The table below lists the calculated minimum direct gap, electron affinity and ionisation energy of 10 films with (110) faces, obtained with HSE06@PBE in GPAW. These values were computed on structures relaxed beforehand with PBEsol.

| crystal | crystal structure | film | minimum direct gap (eV) | electron affinity (eV) | ionisation energy (eV) |
|---|---|---|---|---|---|
| GeSe2(110) | I-42d | 14.3 Å | 2.32 | 4.4 | 6.718 |
| InAgS2(110) | I-42d | 8.2 Å | 2.21 | 4.4 | 6.590 |
| AlAs(110) | zinc blende | 18.1 Å | 2.20 | 4.2 | 5.741 |
| InAlSb2(110) | I-42d | 9.0 Å | 1.71 | 3.7 | 4.977 |
| InP(110) | zinc blende | 4.2 Å | 2.57 | 3.4 | 5.779 |
| SnC(110) | zinc blende | 10.7 Å, H-capped | 2.48 | 2.4 | 4.915 |
| K3Sb(110) | Fm-3m | 5.9 Å | 0.58 | 1.9 | 2.461 |
| Ca3BN3(110) | P4/mmm | 10.0 Å | 1.74 | 1.7 | 3.466 |
| BaSrS2(110) | – | 8 Å, Ba at the surface | 3.01 | 1.2 | 4.215 |
| Rb4HCl3(110) | P4/mmm | 16.1 Å | 4.05 | 0.8 | 4.641 |

If only the 3 crystals that contain indium are taken, the mean electron affinity is 3.8 eV. Without them it is 2.4 eV. Electron affinity and ionisation energy tend to move together here, a larger electron affinity mostly coming with a higher ionisation energy. Compare K3Sb(110) with Rb4HCl3(110). With 1.9 eV against 0.8 eV, K3Sb(110) has the larger electron affinity, and still its ionisation energy is lower: 2.461 eV against 4.641 eV.